### Debye temperature, bulk modulus and density of crystals of four elements from calculation

Listed below are 16 crystals of four elements, each with its Debye temperature, bulk modulus and density as calculated with MACE-MPA-0 in MACE.

| crystal | elastic Debye temperature (K) | bulk modulus (GPa) | density (g/cm³) |
|---|---|---|---|
| TaCrWN3 (P3m1) | 476 | 287 | 12.8 |
| Ta3Co5Rh2Ru2 (Pmm2) | 433 | 261 | 12.8 |
| PdIr3SiGe3 (Pm) | 313 | 164 | 12.3 |
| TiCoPt2Si4 (Pm) | 364 | 164 | 8.7 |
| GePb2Se2S (Immm) | 206 | 51 | 7.0 |
| GdYCuO4 (Cmcm) | 420 | 151 | 6.9 |
| TaNb2VO8 (Cmmm) | 524 | 204 | 6.3 |
| Eu3Zn6As4P2 (C2/m) | 272 | 61 | 6.3 |
| HfTiMo2O8 (P2) | 343 | 148 | 5.6 |
| Ti3VSi4Ge4 (Imm2) | 425 | 108 | 5.6 |
| HfSiN2O (P2_1) | 327 | 54 | 5.3 |
| ScGa11Ge6O30 (P1) | 491 | 143 | 5.2 |
| Li2TaNbO6 (Cm) | 353 | 136 | 5.0 |
| LiAgB2O4 (I-4) | 644 | 179 | 4.7 |
| Sc2Al5InO12 (R3) | 737 | 187 | 4.5 |
| AlGa5As2P4 (Cm) | 379 | 81 | 4.1 |

Across the table, the Debye temperature is highest for Sc2Al5InO12 (737 K) and lowest for GePb2Se2S (206 K). As a rule, the bulk modulus tends to be higher where the Debye temperature is higher. For Ti3VSi4Ge4, the Debye temperature of 425 K exceeds the 313 K of PdIr3SiGe3, yet its bulk modulus is lower, 108 GPa against 164 GPa, contrary to the trend. In the comparison of ScGa11Ge6O30 with TiCoPt2Si4, the tendency is also broken. Here ScGa11Ge6O30 shows the higher Debye temperature, 491 K as opposed to 364 K, but a bulk modulus of 143 GPa that is lower than the 164 GPa of TiCoPt2Si4. Ta3Co5Rh2Ru2 and Ti3VSi4Ge4 have nearly the same Debye temperature (433 K and 425 K) but clearly different bulk moduli (261 GPa and 108 GPa). Averaged over the 8 crystals that contain oxygen, the Debye temperature comes to 480 K, while the others average 358 K.